Here we look at 11 crystals that contain phosphorus. Their band gaps, given in the table, come from calculations with LDA carried out in PySCF. Before these calculations, the structures were relaxed with HSE06, a different method. The mean atomic mass is simply obtained from the formula of each crystal, not from the calculations.

| crystal | structure | band gap (eV) | mean atomic mass (u) |
|---|---|---|---|
| BP | zinc blende | 1.3 | 20.89 |
| Mg3PN | Pm-3m | 1.7 | 23.58 |
| SrCa2PN | P4/mmm | 0.2 | 42.55 |
| GaP | zinc blende | 1.5 | 50.35 |
| CdSiAsP | Cc | 1.1 | 61.60 |
| Ga4SbP3 | P-43m | 0.3 | 61.70 |
| Cd4Si3GeAs4P4 | P1 | 0.8 | 64.38 |
| Cd2SiGeAs2P2 | P1 | 0.6 | 67.17 |
| Cd4SiGe3As4P4 | P1 | 0.3 | 69.95 |
| Ga2SbP | P-4m2 | 0.0 | 73.05 |
| Ga4Sb3P | P-43m | 0.0 | 84.39 |

- As a rule, though not without exceptions, a higher mean atomic mass goes together with a smaller band gap in this table.
- One exception is Cd4Si3GeAs4P4 compared with SrCa2PN. Its mean atomic mass of 64.38 u exceeds the 42.55 u of SrCa2PN, while its band gap of 0.8 eV is larger than the 0.2 eV of SrCa2PN.
- Among the crystals, 3 contain antimony. Their mean band gap is 0.1 eV, against 0.9 eV for the others.

As a rule, LDA gives band gaps that are smaller than those found by measurement.